**Calculated minimum optical phonon frequency, maximum zone-centre phonon frequency without LO shift and density of crystals that contain magnesium**

The table lists minimum optical phonon frequency, maximum zone-centre phonon frequency without LO shift and density for 20 crystals that contain magnesium, calculated with MACE-MPA-0+D3(BJ) in MACE. Mean atomic mass is given for reference and is fixed by the formula of each crystal.

```
crystal,structure,min. optical phonon at Γ (cm⁻¹),"max. phonon at Γ, no LO shift (cm⁻¹)",mean atomic mass (u),density (g/cm³)
BaMgHfTiO6,F-43m,-253.3,844.0,48.4,6.224
MgZnSn2O6,R3,123.1,613.0,42.3,6.084
MgSnO3,R32,189.6,655.8,38.2,5.567
MgSn5O6,P4mm,28.2,620.8,59.5,5.528
MgGaInO4,Imma,87.7,628.0,39.0,5.518
MgZnPbS3,Imm2,-123.5,278.7,65.5,5.476
Y2MgZrO6,P2_1/c,93.7,691.3,38.9,5.245
MgZnCdO3,Cm,81.5,522.5,41.7,5.188
Mg2TaAlO6,P4/mmm,-184.7,819.5,35.3,5.161
Mg2Cd4Te3Se3,P3m1,18.8,292.2,93.2,4.963
MgCd2HgS4,Cm,27.3,333.3,72.2,4.854
Mg4HfTiSe8,P222_1,36.9,288.3,68.2,4.757
MgSiSb2O8,Amm2,72.6,885.6,35.3,4.689
MgZnSi2O6,R3,150.5,770.5,24.2,4.478
CaMg2I6,C2/m,39.1,253.7,94.5,4.381
MgGeN2,P3m1,146.2,805.2,31.2,4.258
MgZnFeH6,F-43m,101.4,1930.4,16.8,4.204
Mg2ZrGeO6,Pmm2,-89.9,738.1,30.8,3.946
Mg3ZnSi4As8,P1,57.9,391.7,53.1,3.837
MgTe,wurtzite,31.5,255.3,76.0,3.817
```

MgZnFeH6 has the highest maximum zone-centre phonon frequency without LO shift, at 1930.4 cm⁻¹. CaMg2I6 has the lowest, at 253.7 cm⁻¹. A higher mean atomic mass mostly goes with a lower maximum zone-centre phonon frequency without LO shift in this table. The tendency does not hold for BaMgHfTiO6 compared with MgSnO3. With mean atomic mass values of 48.4 u and 38.2 u, their maximum zone-centre phonon frequencies without LO shift are 844.0 cm⁻¹ and 655.8 cm⁻¹, so the maximum zone-centre phonon frequency without LO shift of BaMgHfTiO6 is higher.

Negative entries in the phonon frequency table denote imaginary frequencies. Where one appears, the structure is not stable in the form given.